# Results for crystals with the rutile structure that contain oxygen: minimum optical phonon frequency, volume per atom, maximum zone-centre phonon frequency without LO shift and lattice parameter c

The table below lists the minimum optical phonon frequency, volume per atom, maximum zone-centre phonon frequency without LO shift and lattice parameter c of 8 crystals with the rutile structure that contain oxygen, all of which were calculated with LDA in VASP.

```
crystal  min. optical phonon at Γ (cm⁻¹)  volume per atom (Å³)  max. phonon at Γ, no LO shift (cm⁻¹)  c (Å)
VO2                                 −145                 9.329                                 722.5  2.723
CeO2                                  30                15.145                                 653.6  3.598
HfO2                                  98                12.094                                 817.5  3.180
ZrO2                                 106                12.495                                 785.9  3.228
TiO2                                 110                10.105                                 816.0  2.923
WO2                                  135                10.835                                 771.1  2.665
RuO2                                 178                10.068                                 740.3  3.079
SiO2                                 217                 7.720                                 943.5  2.673
```

In most cases, the crystals whose volume per atom is larger are also those whose lattice parameter c is larger. This tendency does not hold everywhere. WO2 has a larger volume per atom than VO2 (10.835 Å³ against 9.329 Å³), yet its lattice parameter c of 2.665 Å is smaller than the 2.723 Å of VO2. The values TiO2 2.923 Å, ZrO2 3.228 Å, HfO2 3.180 Å, where one element is replaced by the next one down its group, show no steady trend in the lattice parameter c. Among these crystals, CeO2 has the largest lattice parameter c, at 3.598 Å, while WO2 has the smallest, at 2.665 Å. Volumes calculated with LDA tend to be a little smaller than measured ones, which makes the resulting densities slightly too high. This table reports the computed phonon frequencies, with imaginary frequencies given as negative numbers. Any such value indicates that the structure is not stable in its present form.